### Point defects in crystals that contain gallium compared by distance to the site's neighbours and change in volume per atom

Calculated values of distance to the site's neighbours and change in volume per atom are tabulated for 15 point defects in crystals that contain gallium. The method is PBEsol and the program Quantum ESPRESSO.

```
crystal,crystal structure,defect,mean distance to neighbours (Å),change in volume (%)
Ga3AlN4,P3m1,"Ge-doped, cell of 32 atoms",1.952,1.63
AlGa5N6,R3,10% Fe,1.958,0.14
GaInN2,R3m,"C-doped, cell of 28 atoms",2.074,0.62
Ga2InCuO4,P-6m2,"F-doped, cell of 32 atoms",2.101,3.01
Sc2GaN3,P-3m1,"Al-doped, cell of 24 atoms",2.114,-0.75
AlGaAsP,Fmm2,25% Ni,2.242,-3.01
Al5Ga3N8,P3m1,16.7% Pb,2.274,3.61
AlGa2N3,I-4m2,"Ge-doped, cell of 30 atoms",2.282,5.22
ScGa2InO6,R3,"Pb-doped, cell of 40 atoms",2.328,1.46
Zn3GaInO6,R3m,16.7% F,2.357,5.40
GaBP2,R3m,14.3% Cd,2.397,0.76
Ga6InSb7,Imm2,14.3% Se,2.561,-0.85
GaIn2As2P,P3m1,"Cd-doped, cell of 24 atoms",2.573,-0.76
Ga2In2Sb3P,R3m,25% Pb,2.762,5.22
Ti2GaC,P6_3/mmc,"Pb-doped, cell of 32 atoms",2.971,1.59
```

No consistent trend connects the change in volume per atom with the distance to the site's neighbours in the table. The change in volume per atom hardly differs between Al-doped Sc2GaN3 and Cd-doped GaIn2As2P (-0.75 %, -0.76 %), while the distance to the site's neighbours does: 2.114 Å against 2.573 Å. Averaged over the 6 crystals that contain nitrogen, the distance to the site's neighbours is 2.109 Å, against 2.477 Å for the rest.